Exercise: comparing transverse speed of sound, electronic permittivity and volume per atom across crystals that contain iodine

We start from a table of 20 crystals that contain iodine. For each one it gives the transverse speed of sound, electronic permittivity and volume per atom, as calculated with PBE in VASP 6.6.1. Keep in mind that volumes from PBE tend to be slightly larger than measured ones, which makes the densities slightly too low. It is worth remembering that calculations like these do not show which of the crystals can be made. Some exist only on paper.

```
crystal	transverse speed of sound (km/s)	electronic relative permittivity	volume per atom (Å³)
Ca3PI3 (Pm-3m)	2.31	5.8	34.120
Cd4P6ICl (C2)	2.28	9.6	24.058
Li4I3Cl (Pm-3m)	1.90	3.8	25.090
LiI (rock salt)	1.74	4.1	27.233
Na4I3Cl (Pm-3m)	1.69	3.1	32.352
NaI (rock salt)	1.54	3.3	34.817
RbKIBr (P4/mmm)	1.39	2.6	45.266
CsKICl (R3m)	1.35	2.6	45.132
CsRbK2I2Br2 (I-4m2)	1.30	2.6	47.872
CsRb3I2Br2 (I4/mmm)	1.24	2.6	50.567
BaI2 (fluorite)	1.24	3.8	48.360
Cs4IBr3 (Im-3m)	1.22	3.0	44.775
RbI (CsCl type)	1.20	3.1	45.228
CsRbICl (P4mm)	1.17	2.5	50.575
Cs4I3Br (Im-3m)	1.16	3.1	49.007
CsKI2 (P-3m1)	1.15	2.8	53.200
CsI (CsCl type)	1.14	3.2	50.919
CsBaI3 (cubic perovskite)	1.13	2.9	62.528
KTlI2 (P4/mmm)	1.08	4.6	40.142
Li2HgI4 (P-42m)	1.03	4.1	38.428
```

Here the transverse speed of sound and the volume per atom tend to move in opposite directions. Check CsRb3I2Br2 and Li2HgI4 for yourself. CsRb3I2Br2 has the higher transverse speed of sound (1.24 km/s, against 1.03 km/s for Li2HgI4), yet its volume per atom (50.567 Å³) is larger than that of Li2HgI4 (38.428 Å³).

In this set, no crystal has a transverse speed of sound above that of Ca3PI3 (2.31 km/s), and none has one below that of Li2HgI4 (1.03 km/s). The 9 crystals that contain caesium have a mean transverse speed of sound of 1.21 km/s. The others have a mean of 1.58 km/s.